This table covers 18 hafnium-doped crystals that contain silicon. Its columns give the change in volume per atom, density of states near the Fermi level and substitution energy, computed with PBEsol using VASP 6.6.1.

| crystal | crystal structure | defect | change in volume (%) | DOS within 0.4 eV of the Fermi level (states/eV per atom) | substitution energy (eV) |
|---|---|---|---|---|---|
| TiSi2 | Fddd | Hf-doped, cell of 36 atoms | 1.3 | 0.355 | 0.371 |
| TiNbSi4 | Amm2 | Hf-doped, cell of 30 atoms | 1.5 | 0.401 | 0.247 |
| TiSi | Cmmm | Hf-doped, cell of 32 atoms | 1.4 | 0.590 | 0.316 |
| ZrCoNiSi2 | I-4m2 | Hf-doped, cell of 25 atoms | -0.3 | 0.652 | 0.303 |
| ZrCuSiAs | P4/nmm | Hf-doped, cell of 32 atoms | -0.2 | 0.190 | 0.328 |
| YRu2Si2 | I4/mmm | Hf-doped, cell of 25 atoms | -1.6 | 0.496 | 0.908 |
| TaNbSi4 | P2 | Hf-doped, cell of 36 atoms | 0.7 | 0.301 | 0.166 |
| V3Si | Pm-3n | Hf-doped, cell of 32 atoms | 2.1 | 1.231 | 1.085 |
| YIr2Si2 | P4/nmm | Hf-doped, cell of 30 atoms | -1.0 | 0.449 | 1.065 |
| Ti2NbMoSi4 | Pmm2 | Hf-doped, cell of 32 atoms | 1.2 | 0.530 | 0.396 |
| YSi2 | P6/mmm | Hf-doped, cell of 36 atoms | -1.4 | 0.514 | 1.285 |
| ZrTiMoSi6 | P2 | Hf-doped, cell of 36 atoms | -0.3 | 0.298 | 0.067 |
| ZrTiSi4 | F222 | Hf-doped, cell of 36 atoms | -0.3 | 0.360 | 0.097 |
| ZrTiSi2Ge2 | P2 | Hf-doped, cell of 24 atoms | -0.4 | 0.347 | 0.192 |
| Ti3VSi8 | C222 | Hf-doped, cell of 24 atoms | 1.9 | 0.303 | 0.368 |
| Ti7Nb3Si6 | P-62m | Hf-doped, cell of 32 atoms | 0.8 | 0.774 | -0.171 |
| NbSi2 | P6_422 | Hf-doped, cell of 27 atoms | 1.0 | 0.303 | 0.152 |
| TiTaSi2 | Immm | Hf-doped, cell of 32 atoms | 1.2 | 0.495 | 0.310 |

In the table, Hf-doped V3Si has the largest change in volume per atom. That value is 2.1 %. At the other end sits Hf-doped YRu2Si2, with -1.6 %. The change in volume per atom and the density of states near the Fermi level do not track each other here. Knowing one tells you little about the other. Group the crystals. The 3 that contain yttrium have a mean change in volume per atom of -1.3 %. The remaining ones have a mean of 0.8 %. These are neutral defects. Their energies count atoms as exchanged with the pure elements.